The following table summarizes calculated effective electron mass and minimum direct gap for 8 crystals that contain potassium. The calculations employed r2SCAN+rVV10 as implemented in VASP 6.6.1. Structural relaxation preceded the present calculations and was carried out with r2SCAN.

```
crystal,structure,electron mass (mₑ),minimum direct gap (eV)
K2CaSiO4,I-42m,0.504,4.29
KHf2AlO6,Amm2,0.502,3.53
KZnCO3F,P-6m2,0.424,2.05
K3SiF7,P4/mbm,0.542,7.06
K2NbSbO6,Amm2,0.268,2.18
K2SnBr6,P2_1/c,0.639,2.20
K2VAgS4,Fddd,4.642,1.63
KLaHf2O6,Amm2,0.649,4.32
```

Of all entries, K3SiF7 shows the largest minimum direct gap, 7.06 eV, whereas the minimum direct gap of K2VAgS4, 1.63 eV, is the smallest. Within this table, no clear relation between the effective electron mass and the minimum direct gap is apparent.